Listed: 11 crystals that contain nitrogen, with their minimum direct gaps from HSE06 calculations in VASP. All structures were first relaxed with r2SCAN. Mean atomic mass: taken from the formula, not from the calculations.

```
crystal,structure,mean atomic mass (u),minimum direct gap (eV)
B2PN,Pmn2_1,16.7,1.6
B3P2N,Imm2,18.1,2.0
AlB3P2N2,P3m1,18.7,1.7
CaMg2N2,P-3m1,23.3,3.3
AlGaBN3,P3m1,24.9,4.8
Sc5AlN6,R32,28.0,2.9
MnNF,Pmn2_1,29.3,1.4
Sc2Al3InN6,P-3m1,30.8,3.2
YSc4AlN6,Cm,31.6,1.3
LaN,rock salt,76.5,0.8
Hf2N2O,P-3m1,80.2,3.1
```

The minimum direct gap does not follow the mean atomic mass in any clear way. The minimum direct gap is largest for AlGaBN3 (4.8 eV) and smallest for LaN (0.8 eV).